**Table of mean nearest-neighbour distance and ionisation energy for single layers that contain selenium**

This table holds calculated values, not measured ones: the mean nearest-neighbour distance and ionisation energy of 13 single layers that contain selenium, obtained with PBEsol in CP2K.

```
crystal    mean nearest-neighbour distance (Å)  ionisation energy (eV)
GeAsSe                                   2.423                    5.71
TiSeS                                    2.467                    6.23
Hf4SeS7                                  2.533                    6.22
MoSe2                                    2.534                    5.33
WSe2                                     2.535                    5.13
Al2TeSe                                  2.569                    5.62
TiTeSe                                   2.632                    5.29
SnSeS                                    2.669                    6.24
Sn3Se4S2                                 2.674                    6.43
ZrSe2                                    2.685                    5.56
SnSe2                                    2.750                    6.09
ScSbTeSe2                                2.809                    5.78
Sc2Te2Se                                 2.818                    4.80
```

The largest mean nearest-neighbour distance in the table belongs to Sc2Te2Se, at 2.818 Å, and the smallest to GeAsSe, at 2.423 Å. As far as this table goes, the mean nearest-neighbour distance does not follow the ionisation energy in any recognisable way.